## Crystals of three elements: effective electron mass and minimum direct gap

The table lists effective electron mass and minimum direct gap for 13 crystals of three elements, calculated with PBEsol in SIESTA. The calculations used structures previously relaxed with r2SCAN.

```
crystal    structure  electron mass (mₑ)  minimum direct gap (eV)
Cs3LaBr6       Fm-3m               0.419                     4.17
ScInO3           R3m               0.284                     2.13
Li2SnF6         P321               0.776                     5.33
ScGa3C3     P6_3/mmc               0.508                     1.50
Mg2Cd3Te5        R3m               0.097                     1.16
AlIn4P5          R3m               0.083                     1.01
TaSbO5          I4mm               0.954                     2.00
TaVO5         P2_1/m               2.244                     1.70
Ga3B2P5          R3m               0.414                     0.70
Mg6ZnO7         R-3m               0.408                     3.56
WSO6            Cmmm               0.550                     0.93
Y3AlN4            Pm               0.341                     1.78
ScNbO4          Cmmm               0.824                     2.11
```

Between minimum direct gap and effective electron mass there is no evident correlation here.